The formation energies of crystals of space group P-3m1 from calculation

The formation energies reported here for 11 crystals of space group P-3m1 are calculated values. I obtained them with PBE, as implemented in SIESTA 5.4.2, and list them in the table. I obtained the mean atomic mass from the chemical formula alone, not from the calculations.

```
crystal      mean atomic mass (u)  formation energy (eV/atom)
Cs4AgRhC4                   79.05                       0.106
MnPtTe2                    126.30                      −0.088
NiPd5Te6                   113.03                      −0.244
Ta2WC3                      96.96                      −0.389
Ta5MoC6                     89.40                      −0.554
Al6Co2CuIr3                 76.66                      −0.721
ZrNbN2                      53.04                      −1.564
Hf5NbN6                     89.12                      −1.783
Ti5NbN6                     34.69                      −1.823
Zr5NbN6                     52.76                      −1.830
LaScF6                      37.23                      −4.177
```

As a rule, though not without exception, a crystal with a higher formation energy also has a higher mean atomic mass here. I find a departure from this tendency in Cs4AgRhC4 and Ta2WC3. The formation energy is 0.106 eV/atom for Cs4AgRhC4 and −0.389 eV/atom for Ta2WC3, so it is higher for Cs4AgRhC4, yet the mean atomic mass of Cs4AgRhC4, 79.05 u, is lower than the 96.96 u of Ta2WC3.